This brief covers 14 crystals that contain nickel. For each, it gives net spin moment per atom and band gap. The values come from r2SCAN+rVV10 calculations run in the unnamed plane-wave code. Structure relaxation used a different method: r2SCAN.

```
crystal     structure  net moment per atom (μB)  band gap (eV)
Co3Ni3Ru          R3m                     1.206           0.00
Fe6Co5Ni         Cmmm                     2.340           0.00
Co2Ni4Pt3        C2/m                     0.925           0.00
FeCoNi4Pt3         Cm                     1.030           0.00
FeCo4Ni4       I4/mmm                     1.431           0.00
FeCo8Ni3        P-31m                     1.616           0.00
Zn2Ni5Cu       I4/mmm                     0.232           0.00
Ni4PdPt2          R3m                     0.620           0.00
MnFeNi3Pd3       Pmmm                     1.300           0.00
NiWO4            P2/c                     0.333           1.70
MnNiF6            R-3                     0.625           1.88
In2NiF4        I4/mmm                     0.286           2.13
TiNiO3            R-3                     0.400           2.16
NiF2         P4_2/mnm                     0.000           3.03
```

The largest net spin moment per atom belongs to Fe6Co5Ni, at 2.340 μB. The smallest belongs to NiF2, at 0.000 μB. The band gap and the net spin moment per atom tend to move in opposite directions. Crystals with a larger band gap mostly have a smaller net spin moment per atom. Compare MnNiF6 with Zn2Ni5Cu. The band gap of MnNiF6 is larger, at 1.88 eV against 0.00 eV. The net spin moment per atom of MnNiF6 is larger, at 0.625 μB against 0.232 μB. This breaks the trend. Of the crystals listed, 5 contain iron. On average, their net spin moment per atom is 1.543 μB. For the others it is 0.514 μB.